**A computational survey of density of states near the Fermi level and maximum atomic spin moment in cobalt-doped crystals**

Using the unnamed code at the HSE06 level, we have calculated the density of states near the Fermi level and maximum atomic spin moment of 7 cobalt-doped crystals. The results are collected in the table below. The calculations employ structures relaxed in advance with r2SCAN.

```
crystal  crystal structure                      defect  DOS within 0.4 eV of the Fermi level (states/eV per atom)  max. spin moment of an atom (μB)
Rh                     fcc  Co-doped, cell of 27 atoms                                                       0.90                              2.48
GaFe3             P6_3/mmc  Co-doped, cell of 24 atoms                                                       0.37                              3.01
Mn3Al10           P6_3/mmc  Co-doped, cell of 26 atoms                                                       0.29                              2.74
Fe5SiB2             I4/mcm  Co-doped, cell of 32 atoms                                                       0.28                              2.88
Cu3Pt           Cu3Au type  Co-doped, cell of 32 atoms                                                       0.24                              2.00
NbN              NiAs type  Co-doped, cell of 48 atoms                                                       0.14                              2.32
BaRu2O6              P-31m  Co-doped, cell of 27 atoms                                                       0.07                              0.80
```

In broad terms, the density of states near the Fermi level tends to be higher where the maximum atomic spin moment is larger. One exception is Co-doped Fe5SiB2 relative to Co-doped Rh. The maximum atomic spin moment is 2.88 μB for Co-doped Fe5SiB2 and 2.48 μB for Co-doped Rh, but the density of states near the Fermi level of Co-doped Fe5SiB2, 0.28 states/eV per atom, is lower than the 0.90 states/eV per atom of Co-doped Rh. The density of states near the Fermi level is highest for Co-doped Rh, at 0.90 states/eV per atom, and lowest for Co-doped BaRu2O6, at 0.07 states/eV per atom.